Calculations with r2SCAN+D3(BJ) in GPAW gave the band gaps shown below for 6 crystals of space group Pmn2_1. Structural relaxation was done separately, with PBE, prior to these calculations. Unlike the other columns, the mean atomic mass is fixed by the formula alone.

| crystal | band gap (eV) | mean atomic mass (u) |
|---|---|---|
| Ga6BiSbAs4 | 0.0 | 87.4 |
| GaInN2 | 0.7 | 53.1 |
| AlInSbAs | 0.7 | 84.6 |
| AlInAsP | 1.2 | 61.9 |
| GaAlAs2 | 1.4 | 61.6 |
| Al3AsP2 | 1.6 | 36.3 |

Al3AsP2 has the largest band gap in the table, 1.6 eV, and Ga6BiSbAs4 the smallest, 0.0 eV. Crystals with a higher mean atomic mass mostly have a smaller band gap. The tendency does not hold for AlInAsP and GaInN2. Although AlInAsP has the higher mean atomic mass, 61.9 u against 53.1 u, its band gap of 1.2 eV is larger than the 0.7 eV of GaInN2.